# Table of change in volume per atom and maximum gap near the Fermi level for point defects in crystals that contain tantalum

This table collects our r2SCAN results for the change in volume per atom and maximum gap near the Fermi level of 8 point defects in crystals that contain tantalum. We run all calculations in VASP.

```
crystal      crystal structure                      defect  change in volume (%)  max. gap near the Fermi level (eV)
YTaO4                     C2/c  Zr-doped, cell of 24 atoms                  -2.5                                 3.8
LuYTa2O8                    C2  Ir-doped, cell of 24 atoms                  -0.1                                 1.3
Na2Ta4O11                 R-3c  Ag-doped, cell of 34 atoms                   0.2                                 3.3
TaNb3Al4O16               Immm  Ge-doped, cell of 24 atoms                   0.6                                 1.2
Ta3VO10                     Pm                       10% N                   0.9                                 0.4
Ta2O5                     Cmmm                       10% F                   1.0                                 2.1
Li2TaNbO6                   R3  Zn-doped, cell of 40 atoms                   1.0                                 3.6
TaAlPb2O6                 Pmm2                     16.7% F                   3.1                                 2.2
```

TaAlPb2O6 with 16.7% F has the largest change in volume per atom in the table, 3.1 %, and Zr-doped YTaO4 has the smallest change in volume per atom, -2.5 %. For these crystals, the maximum gap near the Fermi level tells us little about the change in volume per atom: the two show no clear relation.